# Formation energy and mean nearest-neighbour distance of crystals of three elements

This screening covered 9 crystals of three elements. Their formation energy and mean nearest-neighbour distance were computed with PET-MAD-S 1.6+D3(BJ) in UPET and are collected in the table. Keep in mind that the mean atomic mass is taken from the formula and is not an output of the calculations.

| crystal | structure | mean atomic mass (u) | formation energy (eV/atom) | mean nearest-neighbour distance (Å) |
|---|---|---|---|---|
| NaLi2F3 | Immm | 16 | -3.1168 | 2.00 |
| K2GeF6 | P-3m1 | 29 | -3.0566 | 2.02 |
| CaSnF4 | P4/nmm | 39 | -3.2779 | 2.21 |
| WMoS4 | Pmma | 68 | -1.0416 | 2.40 |
| Mo2Se3S | Pmn2_1 | 77 | -0.8298 | 2.46 |
| In2AsP | P3m1 | 84 | -0.3593 | 2.57 |
| Sn5Se3S7 | P3m1 | 70 | -0.5399 | 2.60 |
| Hf3TiSe8 | C2/m | 101 | -1.4790 | 2.61 |
| In4Se3S | P3m1 | 91 | -0.6882 | 2.61 |

Crystals with a higher mean atomic mass tend to have a larger mean nearest-neighbour distance as well, though not without exceptions. The rule does not hold for every pair. Although Mo2Se3S has the higher mean atomic mass (77 u, compared with 70 u for Sn5Se3S7), its mean nearest-neighbour distance of 2.46 Å is smaller than the 2.60 Å of Sn5Se3S7.